## Crystals that contain germanium and their maximum zone-centre phonon frequency without LO shift, mean nearest-neighbour distance and minimum direct gap

This table gives maximum zone-centre phonon frequency without LO shift, mean nearest-neighbour distance and minimum direct gap for 21 crystals that contain germanium. The values are not measured. They were calculated with PBE, using VASP 6.6.1.

```
crystal     structure  max. phonon at Γ, no LO shift (cm⁻¹)  mean nearest-neighbour distance (Å)  minimum direct gap (eV)
GeC          wurtzite                                732.85                                 1.99                      2.8
TiGeO3           P4mm                                838.28                                 1.92                      2.7
LaTiAlGeO6      F-43m                                809.39                                 2.06                      2.6
WGeO5            I4mm                               1022.13                                 1.82                      2.1
TiGe2SnO6        Amm2                                712.83                                 1.92                      1.9
TiGe3O8          Immm                                794.96                                 1.91                      1.6
HfTiGe2O8        Immm                                786.08                                 1.95                      1.4
Cs2GePbCl6     P4/mmm                                228.75                                 2.94                      1.4
HfSi2GeO8       I-4m2                               1030.37                                 1.71                      1.3
Li4GeCS6           Cm                                933.34                                 2.09                      1.3
Sc2GeS4         I-4m2                                307.52                                 2.56                      1.0
Ga2Ge2O7        Fd-3m                                830.49                                 1.94                      0.8
GeO2             Pa-3                                657.78                                 1.95                      0.8
GeSn3O8           R-3                                637.29                                 2.00                      0.6
Si2Ge           I-4m2                                468.43                                 2.40                      0.6
Ge2SnTe2Se       P3m1                                170.90                                 2.86                      0.5
GeS               R3m                                208.19                                 2.55                      0.5
SiGe             Ama2                                456.61                                 2.40                      0.4
Si14GeSn        P-42m                                482.95                                 2.39                      0.3
GeSnSe2           R3m                                172.67                                 2.80                      0.3
SiGe3           P-6m2                                440.84                                 2.45                      0.2
```

Of all crystals in the table, GeC has the largest minimum direct gap and SiGe3 the smallest. Crystals with a higher maximum zone-centre phonon frequency without LO shift mostly have a larger minimum direct gap as well. This is a tendency, not a strict rule. Compare HfSi2GeO8 and GeC. HfSi2GeO8 has the higher maximum zone-centre phonon frequency without LO shift, 1030.37 cm⁻¹ against 732.85 cm⁻¹. Its minimum direct gap, however, is smaller: 1.3 eV against 2.8 eV.